For each of 10 crystals that contain gallium, the Fermi velocity, volume per atom and density of states near the Fermi level given in the table were obtained from LAK calculations carried out with VASP 6.6.1.

| crystal | mean Fermi velocity (×10⁵ m/s) | volume per atom (Å³) | DOS within 0.2 eV of the Fermi level (states/eV per atom) |
|---|---|---|---|
| TiGaNi2 (Heusler) | 2.96 | 13.0 | 0.8 |
| Cr2Ga (I4/mmm) | 3.19 | 12.7 | 0.7 |
| GaNi3 (Cu3Au type) | 3.19 | 11.7 | 0.5 |
| VGa (P4/mmm) | 4.09 | 14.3 | 0.7 |
| Ta3Ga (Cmmm) | 4.37 | 18.1 | 0.7 |
| GaAuRe2 (P4/mmm) | 4.56 | 15.5 | 0.8 |
| GaRu (CsCl type) | 4.78 | 14.1 | 0.9 |
| LiMg2Ga (Heusler) | 6.82 | 18.3 | 0.2 |
| Li2GaIr (F-43m) | 8.74 | 13.5 | 0.3 |
| Ga2Pd (antifluorite) | 11.29 | 18.4 | 0.4 |

With a volume per atom of 18.4 Å³, Ga2Pd stands at the top of the set. GaNi3 stands at the bottom, with 11.7 Å³. In the majority of cases, the crystals of larger volume per atom are also those of higher Fermi velocity. An exception is Ta3Ga. Its volume per atom (18.1 Å³) is larger than that of Li2GaIr (13.5 Å³), yet its Fermi velocity, 4.37 ×10⁵ m/s, is lower than the 8.74 ×10⁵ m/s of Li2GaIr. With volume per atom values of 18.3 Å³ and 18.4 Å³, LiMg2Ga and Ga2Pd are almost indistinguishable in this respect, whereas their Fermi velocity values, 6.82 ×10⁵ m/s and 11.29 ×10⁵ m/s, are clearly distinct.